Table 1 lists the band gap and effective electron mass of 6 crystals that contain oxygen, calculated at the vdW-DF3-opt2 level with Quantum ESPRESSO 7.5. Each structure had been relaxed with r2SCAN before the present calculations.

```
crystal      structure  band gap (eV)  electron mass (mₑ)
MgCdO2             R3m           0.76                0.19
Sr2Ca2BiSbO       I4mm           0.83                0.19
InGaZnO4           R3m           1.18                0.19
Na3SbO4          P-43n           2.37                0.40
Li3SbO4          P-43n           2.47                0.51
K3SbO4           P-43n           2.66                0.47
```

Down the group, the effective electron mass varies non-monotonically (Li3SbO4 0.51 mₑ, Na3SbO4 0.40 mₑ, K3SbO4 0.47 mₑ). Across the table, band gap and effective electron mass broadly rise together. Exceptions do occur. K3SbO4 has a larger band gap than Li3SbO4 (2.66 eV against 2.47 eV), yet its effective electron mass is smaller (0.47 mₑ against 0.51 mₑ).